## Calculated formation energy and maximum atomic spin moment of crystals that contain nickel

This table holds calculated formation energy and maximum atomic spin moment for 11 crystals that contain nickel. The calculations used PBE and were run in VASP.

| crystal | structure | formation energy (eV/atom) | max. spin moment of an atom (μB) |
|---|---|---|---|
| Lu4Al12Ni | Im-3m | −0.44 | 0.0 |
| Mn3Ga4Ni9 | P4/mmm | −0.28 | 3.4 |
| YNi5 | P6/mmm | −0.33 | 0.4 |
| Sr4Fe2NiPtO12 | I4/mmm | −1.73 | 2.8 |
| NiIrC | Fdd2 | 0.41 | 0.0 |
| Ni2SnP | Pnma | −0.41 | 0.0 |
| Mn2Ni2Au2Ge7 | C2/m | −0.07 | 2.5 |
| Hf2Ni3Si4 | Cmce | −0.75 | 0.0 |
| BaFe3NiC | P6/mmm | 0.29 | 2.0 |
| SrInNi5 | Pnma | −0.08 | 0.4 |
| Y3Co2Ni7 | R-3m | −0.34 | 1.4 |

The formation energy ranges from −1.73 eV/atom for Sr4Fe2NiPtO12 to 0.41 eV/atom for NiIrC. We find no clear trend of the formation energy with the maximum atomic spin moment in this set.